# Calculated density and volume per atom of crystals that contain germanium

Listed below are 12 crystals that contain germanium together with their density and volume per atom. These values were obtained from PBEsol calculations in Quantum ESPRESSO 7.5. The mean atomic mass listed in the table is obtained from the formula and not from the calculations.

```
crystal,structure,density (g/cm³),mean atomic mass (u),volume per atom (Å³)
Be2SiGeAs4,I-4,4.52,52,19.22
Nb3Ge,Pm-3n,8.76,88,16.64
Ba3Ge2B6O16,P-1,4.56,33,11.85
CdGeP2,Cm,4.50,62,22.76
SiGeS2O2,C2,2.86,33,19.05
CoGe,Pnma,8.64,66,12.64
ZnCu2GeS4,Ama2,4.43,49,18.43
Co3WSi3Ge,R3,8.89,65,12.08
VPt4Ge,P-6m2,16.89,151,14.81
CdCu2GeSe4,I-42m,5.76,79,22.63
Ge2TeS,P4/mmm,5.59,76,22.66
HfGeO4,P-4m2,8.41,53,10.37
```

At 16.89 g/cm³, the density of VPt4Ge is the highest in this set. That of SiGeS2O2, at 2.86 g/cm³, is the lowest. In general, crystals with a higher density also have a higher mean atomic mass, although the relation is not strict.

One exception is Co3WSi3Ge, compared with CdCu2GeSe4. Although the density of Co3WSi3Ge is higher (8.89 g/cm³ against 5.76 g/cm³), its mean atomic mass (65 u) is lower than that of CdCu2GeSe4 (79 u). The atoms of CdCu2GeSe4 take up more room than those of Co3WSi3Ge, at 22.63 Å³ per atom compared with 12.08 Å³. This is why CdCu2GeSe4 is the less dense of the two even though its atoms are heavier. Another case of this kind is found in Ba3Ge2B6O16 and CdGeP2. The density of Ba3Ge2B6O16, 4.56 g/cm³, is higher than that of CdGeP2, 4.50 g/cm³. Nevertheless, the mean atomic mass of Ba3Ge2B6O16 (33 u) is lower than that of CdGeP2 (62 u). Averaged over the 3 crystals that contain sulfur, the density is 4.29 g/cm³. For the others, the average is 7.88 g/cm³.